Computed density, density of states near the Fermi level and mean nearest-neighbour distance of crystals that contain tungsten

Calculations with PBE in SIESTA give the density, density of states near the Fermi level and mean nearest-neighbour distance of 8 crystals that contain tungsten. The table collects the results. The mean atomic mass is not a result of the calculations. It follows directly from the formula.

| crystal | structure | density (g/cm³) | DOS within 0.2 eV of the Fermi level (states/eV per atom) | mean atomic mass (u) | mean nearest-neighbour distance (Å) |
|---|---|---|---|---|---|
| PtW | P4/mmm | 20.2 | 0.79 | 189.5 | 2.75 |
| Ni2W | I4/mmm | 13.3 | 0.66 | 100.4 | 2.53 |
| TaW2N3 | R32 | 15.4 | 0.46 | 98.4 | 2.21 |
| WMoSiC | P3m1 | 10.5 | 0.35 | 80.0 | 2.30 |
| TiWSi2 | P-6m2 | 7.9 | 0.43 | 72.0 | 2.60 |
| Ti3WSi2Ge2 | Pmm2 | 7.0 | 0.51 | 66.1 | 2.66 |
| ScTi6W | P-6m2 | 6.1 | 1.33 | 64.5 | 2.88 |
| TiWSi4 | Cmmm | 6.8 | 0.38 | 57.3 | 2.64 |

On the whole, the mean atomic mass is higher where the density is higher. This is a tendency, not a law. Not every pair follows this. TaW2N3 has a density of 15.4 g/cm³, and Ni2W one of 13.3 g/cm³. The mean atomic mass of TaW2N3 is lower, however, at 98.4 u compared with 100.4 u. Density depends on two quantities: mean atomic mass and volume per atom. Ni2W has the heavier atoms. However, they take up more room (12.517 Å³ against 10.582 Å³). This is why Ni2W is less dense than TaW2N3. Of all entries, PtW has the highest density (20.2 g/cm³). At the other end stands ScTi6W, with 6.1 g/cm³. On average, the density is 7.0 g/cm³ for the 4 crystals that contain titanium, and 14.8 g/cm³ for the rest.